For each of 19 point defects in crystals that contain silicon, the maximum shift of a host atom, outward shift of the neighbours and defect formation energy were calculated with SevenNet-l3i5 using SevenNet 0.13.0 and are given in the table below.

```
crystal    crystal structure                                                defect  max. shift of a host atom (Å)  mean outward shift of neighbours (Å)  defect formation energy (eV)
Mg2TiSiO6                 R3                          Ti vacancy, cell of 39 atoms                            0.4                                  0.20                        13.887
Si3GeO8                 C2/m            Si vacancy (site 2 of 2), cell of 35 atoms                            0.2                                  0.13                        13.849
TiSiN2O                   Cc                          Si vacancy, cell of 29 atoms                            1.3                                  0.38                         9.243
In2Si2O7                C2/m             O vacancy (site 1 of 3), cell of 32 atoms                            0.6                                  0.01                         5.064
SiGeO4                C222_1                   Ge-on-Si antisite, cell of 24 atoms                            0.1                                  0.13                         3.498
SnSiO4                  Cmmm                   Sn-on-Si antisite, cell of 24 atoms                            0.2                                  0.19                         3.308
Si4SnC5                   Cm             C vacancy (site 1 of 5), cell of 29 atoms                            0.1                                  0.02                         3.039
Si14GeC                 P3m1           Si vacancy (site 2 of 14), cell of 47 atoms                            0.4                                 −0.31                         2.037
Ti6AlSiC4              P-6m2             C vacancy (site 2 of 2), cell of 47 atoms                            0.1                                  0.10                         1.882
SiGe                  Pmc2_1  Si vacancy (next to 2 Ge and 2 Si), cell of 23 atoms                            2.0                                 −0.53                         1.702
ZrTi3Si8                C222            Si vacancy (site 1 of 3), cell of 23 atoms                            0.2                                 −0.03                         1.622
WSiC2                 P6_3mc                    W-on-Si antisite, cell of 32 atoms                            0.2                                  0.12                         1.502
Ni3PtSi4                  Pm            Ni vacancy (site 3 of 3), cell of 31 atoms                            0.1                                 −0.02                         1.494
LaIrSi3                 I4mm            Si vacancy (4-fold site), cell of 24 atoms                            0.1                                  0.10                         1.372
OsSi                   P2_13                   Si-on-Os antisite, cell of 32 atoms                            0.2                                 −0.04                         1.212
TiSi5C6                 P3m1             C vacancy (site 5 of 6), cell of 47 atoms                            0.0                                 −0.01                         1.195
WSiGe                   I4mm                   Si-on-Ge antisite, cell of 27 atoms                            0.0                                 −0.01                        −0.591
Si3GeSnC3               P3m1                   Si-on-Sn antisite, cell of 32 atoms                            0.6                                 −0.12                        −2.505
Si2GeO6                   C2                   Si-on-Ge antisite, cell of 36 atoms                            0.2                                 −0.12                        −3.578
```

The outward shift of the neighbours and the defect formation energy tend to rise together. Where the outward shift of the neighbours is larger, the defect formation energy is mostly higher. Compare the Si-on-Ge antisite in WSiGe and the Si vacancy in SiGe. The outward shift of the neighbours is −0.01 Å for the Si-on-Ge antisite in WSiGe and −0.53 Å for the Si vacancy in SiGe, and the defect formation energy is −0.591 eV for the Si-on-Ge antisite in WSiGe and 1.702 eV for the Si vacancy in SiGe. The crystal with the larger outward shift of the neighbours thus has the lower defect formation energy, against the tendency.

The comparison of the C vacancy in TiSi5C6 with the Si vacancy in Si14GeC gives another exception. The values of outward shift of the neighbours are −0.01 Å for the C vacancy in TiSi5C6 and −0.31 Å for the Si vacancy in Si14GeC, and those of defect formation energy are 1.195 eV and 2.037 eV. The outward shift of the neighbours of the C vacancy in TiSi5C6 is thus larger, while its defect formation energy is lower. The extremes of outward shift of the neighbours are 0.38 Å for the Si vacancy in TiSiN2O and −0.53 Å for the Si vacancy in SiGe. Averaged over the 7 crystals that contain germanium, the outward shift of the neighbours is −0.12 Å. Over the remaining crystals it is 0.09 Å.